# Data on densities of states near the Fermi level for crystals that contain zirconium

Calculations with rSCAN in VASP supplied the densities of states near the Fermi level shown here for 9 crystals that contain zirconium. Relaxation of the structures had been done with PBEsol ahead of these runs. Mean atomic mass is not a calculated result but follows from the chemical formula.

| crystal | structure | DOS within 0.2 eV of the Fermi level (states/eV per atom) | mean atomic mass (u) |
|---|---|---|---|
| ZrHfNi4Si4 | Cmmm | 0.497 | 61.7 |
| ZrSiSe4 | P-4m2 | 0.157 | 72.5 |
| Zr2Hf2CN2 | R3m | 0.429 | 82.8 |
| ZrTaWSi6 | P2 | 0.286 | 69.4 |
| Zr2NbN3 | P-3m1 | 0.360 | 52.9 |
| ZrGe2 | Cmcm | 0.234 | 78.8 |
| ZrHfCo4Si4 | C2/m | 0.456 | 61.8 |
| Zr3Hf2Ga | P-6m2 | 0.757 | 116.7 |
| MgZrAs2 | R-3m | 0.171 | 66.3 |

- At 0.757 states/eV per atom, the density of states near the Fermi level of Zr3Hf2Ga is the highest listed. ZrSiSe4 sits at the other end with 0.157 states/eV per atom.
- No clear relation between density of states near the Fermi level and mean atomic mass appears in this table.
- The 4 crystals that contain hafnium have a mean density of states near the Fermi level of 0.535 states/eV per atom, the others one of 0.242 states/eV per atom.